For 8 crystals of space group P6/mmm, mean nearest-neighbour distance and density were computed. The method was PBE, and the program was GPAW 26.7.0. The table shows the results. The column for mean atomic mass is not a result of the calculations. It is taken from the formula.

```
crystal     mean nearest-neighbour distance (Å)  density (g/cm³)  mean atomic mass (u)
CaGa2                                    2.7721            4.239                 59.84
LaZn3Si2                                 2.6993            5.855                 65.20
CaZrNi6Si4                               2.4322            6.035                 49.65
CaCu5                                    2.5890            6.401                 59.63
SrScCu10                                 2.5738            6.949                 64.00
Sn                                       3.0724            7.001                118.71
YCo3B2                                   2.2232            7.286                 47.89
SrAg5                                    2.9414            7.779                104.50
```

A larger mean nearest-neighbour distance mostly goes with a higher mean atomic mass. CaGa2 and LaZn3Si2 break the trend. The mean nearest-neighbour distance is larger for CaGa2 (2.7721 Å) than for LaZn3Si2 (2.6993 Å). The mean atomic mass is lower for CaGa2 (59.84 u) than for LaZn3Si2 (65.20 u).